This table holds calculated distance to the site's neighbours and change in volume per atom for 8 point defects in crystals that contain aluminium, obtained with PET-OMat-S+D3(BJ) in UPET.

| crystal | crystal structure | defect | mean distance to neighbours (Å) | change in volume (%) |
|---|---|---|---|---|
| AlPS4 | P-42c | Zn-doped, cell of 24 atoms | 2.3465 | 0.74 |
| Al2GaP3 | P3m1 | 16.7% Si | 2.4607 | 1.69 |
| AlBP2 | R3m | Ge-doped, cell of 28 atoms | 2.3847 | 3.75 |
| Al4SbAs3 | Cm | Si-doped, +1.2% biaxial strain in the (10-10) plane, cell of 32 atoms | 2.5094 | 0.00 |
| InAlN2 | Pmc2_1 | Ge-doped, +0.8% biaxial strain in the (001) plane, cell of 32 atoms | 1.9400 | -1.02 |
| Al4SbAs2P | Pm | Ge-doped, cell of 32 atoms | 2.4325 | -1.28 |
| Al2GaBP4 | Pm | Te-doped, cell of 32 atoms | 2.2860 | 2.19 |
| YAl3N4 | Cm | 6.25% C | 1.9847 | 0.92 |

The change in volume per atom ranged from -1.28 % for Ge-doped Al4SbAs2P to 3.75 % for Ge-doped AlBP2. We saw no clear link between the change in volume per atom and the distance to the site's neighbours of these crystals. For the crystals that contain phosphorus, 5 in all, the mean change in volume per atom came to 1.42 %. The others averaged -0.03 %.